**Calculated elastic constant C11 and mean nearest-neighbour distance for crystals that contain selenium**

For 10 crystals that contain selenium, the elastic constant C11 and mean nearest-neighbour distance given here come from SevenNet-0 calculations run in SevenNet 0.13.0. The formula alone fixes the mean atomic mass, so this column is not a computed result.

| crystal | C11 (GPa) | mean atomic mass (u) | mean nearest-neighbour distance (Å) |
|---|---|---|---|
| SnPb6Se7 (R-3) | 64.99 | 136.76 | 3.0841 |
| Cd6Te3SeS2 (P31m) | 49.29 | 100.03 | 2.6678 |
| Cd2SeS (P3m1) | 67.08 | 83.96 | 2.6041 |
| AlGaIn2Se6 (R3) | 75.33 | 80.02 | 2.5946 |
| Na2TaNbSe6 (R3) | 54.61 | 79.37 | 2.5526 |
| Mg3Cd3Se2S4 (P3m1) | 68.86 | 58.03 | 2.5322 |
| Zn6Hg2SeS7 (P3m1) | 92.30 | 68.55 | 2.3894 |
| BeSe (wurtzite) | 118.93 | 43.99 | 2.2478 |
| Be3HgSeS3 (P3m1) | 80.85 | 50.35 | 2.2002 |
| Be4Se3O (P-43m) | 122.97 | 36.12 | 1.9428 |

The elastic constant C11 of Be4Se3O, 122.97 GPa, is the highest elastic constant C11 listed, while that of Cd6Te3SeS2, 49.29 GPa, is the lowest elastic constant C11. In general, the elastic constant C11 is lower where the mean nearest-neighbour distance is larger. Compare Cd2SeS with Na2TaNbSe6: the mean nearest-neighbour distance is 2.6041 Å against 2.5526 Å, while the elastic constant C11 is 67.08 GPa against 54.61 GPa, so the elastic constant C11 of Cd2SeS is higher despite its larger mean nearest-neighbour distance. The 3 crystals that contain beryllium have a mean elastic constant C11 of 107.58 GPa, the others one of 67.49 GPa.